# Table of electron affinity, ionisation energy and minimum direct gap for films with (10-10) faces

The table lists electron affinity, ionisation energy and minimum direct gap for 7 films with (10-10) faces, calculated with PBEsol in GPAW 26.7.0. All structures had been relaxed with PBE before these calculations.

| crystal | crystal structure | film | electron affinity (eV) | ionisation energy (eV) | minimum direct gap (eV) |
|---|---|---|---|---|---|
| GaAs(10-10) | wurtzite | 17.5 Å | 4.31 | 4.903 | 0.590 |
| Si(10-10) | P6_3/mmc | 13.3 Å, H-capped | 3.87 | 4.468 | 0.599 |
| Cd3Te2S(10-10) | – | 12 Å, S at the surface | 4.72 | 5.670 | 0.945 |
| Zn4S3O(10-10) | – | 13 Å, O at the surface | 4.15 | 5.671 | 1.519 |
| GaN(10-10) | – | 11 Å, Ga at the surface | 4.25 | 5.754 | 1.573 |
| ZnS(10-10) | wurtzite | 13.3 Å | 3.96 | 6.042 | 2.081 |
| MgTe(10-10) | wurtzite | 16.0 Å | 3.68 | 5.949 | 2.268 |

Crystals with a larger minimum direct gap mostly have a higher ionisation energy, with some exceptions. One exception: the minimum direct gap of Si(10-10) is larger than that of GaAs(10-10), 0.599 eV against 0.590 eV, yet its ionisation energy, 4.468 eV, is lower than 4.903 eV.

The 3 crystals that contain sulfur have a mean ionisation energy of 5.794 eV, the rest 5.268 eV. Ionisation energy spans from 4.468 eV for Si(10-10) to 6.042 eV for ZnS(10-10).